We begin with a table of 16 point defects in crystals that contain oxygen, giving the maximum shift of a host atom and gap between filled and empty levels of each as calculated with r2SCAN in the unnamed program.

| crystal | crystal structure | defect | max. shift of a host atom (Å) | gap between filled and empty levels (eV) |
|---|---|---|---|---|
| LiNbO2 | P6_3/mmc | O vacancy, cell of 31 atoms | 0.075 | 1.266 |
| LiH3C3N3ClO3 | R3m | H vacancy, cell of 27 atoms | 0.490 | 1.443 |
| NbVO5 | Cc | Cu interstitial, cell of 29 atoms | 0.212 | 0.475 |
| Ti2SiGeO8 | C2 | O vacancy (site 1 of 4), cell of 23 atoms | 0.737 | 3.612 |
| Ba3SrMo4O16 | P1 | O vacancy (site 2 of 16), cell of 23 atoms | 0.252 | 1.572 |
| MgZnO2 | P-4m2 | Zn vacancy, cell of 31 atoms | 0.239 | 0.000 |
| WO3 | P4/ncc | H interstitial, cell of 33 atoms | 0.388 | 0.000 |
| MgSiO3 | R3c | Mg vacancy, cell of 39 atoms | 0.166 | 0.037 |
| Al2GaInO6 | R3 | Ga vacancy, cell of 39 atoms | 0.275 | 0.198 |
| LaYAl2O6 | R32 | Y vacancy, cell of 39 atoms | 0.214 | 0.000 |
| TaInO4 | P2/c | H interstitial, cell of 25 atoms | 0.247 | 0.000 |
| Hf2SiSnO8 | I-4m2 | Hf vacancy (4-fold site), cell of 23 atoms | 0.202 | 0.000 |
| HfGeO4 | P6_3mc | Ge-on-Hf antisite, cell of 36 atoms | 0.202 | 4.714 |
| CaMo2PbO8 | I-4 | Ca-on-Mo antisite (site 2 of 2), cell of 24 atoms | 0.562 | 1.899 |
| Al2O3 | R-3 | H interstitial, cell of 71 atoms | 0.321 | 0.000 |
| K6Si2O7 | P2_1/c | K vacancy (site 1 of 3), cell of 29 atoms | 0.403 | 0.000 |

Setting the gap between filled and empty levels against the maximum shift of a host atom, we find no consistent pattern in these crystals.